# Calculated density of states near the Fermi level and density of crystals that contain carbon

We calculated the density of states near the Fermi level and density of 7 crystals that contain carbon with optB88-vdW, using CP2K 2026.2. The results are given in the table. Mean atomic masses are taken from the formulas, not from the calculations.

\begin{tabular}{lrrr}
\hline
crystal & DOS within 0.2 eV of the Fermi level (states/eV per atom) & density (g/cm³) & mean atomic mass (u) \\
\hline
Hf2Nb2C3 (I4/mmm) & 0.6 & 10.297 & 83 \\
Nb2C (Pnnm) & 0.5 & 7.801 & 66 \\
Hf2CS (P6\_3/mmc) & 0.2 & 11.167 & 100 \\
TiMoC2 (R-3m) & 0.3 & 6.803 & 42 \\
Ti2TaNbC4 (P4/mmm) & 0.3 & 8.092 & 52 \\
Ta2C (CdI2 type) & 0.2 & 14.898 & 125 \\
Hf2TaNbC4 (P4/mmm) & 0.3 & 12.013 & 85 \\
\hline
\end{tabular}

Ta2C has the highest density, at 14.898 g/cm³, and TiMoC2 the lowest, at 6.803 g/cm³. There is a tendency for the density to increase with the mean atomic mass. Compare Nb2C and Ti2TaNbC4. The mean atomic mass is 66 u for Nb2C and 52 u for Ti2TaNbC4. The density of Nb2C, 7.801 g/cm³, is nevertheless lower than that of Ti2TaNbC4, 8.092 g/cm³. Nb2C is less dense than Ti2TaNbC4 despite its heavier atoms, because each atom takes up more room, at 14.04 Å³ against 10.71 Å³. Averaged over the 3 crystals that contain tantalum, the density is 11.668 g/cm³. The other crystals average 9.017 g/cm³.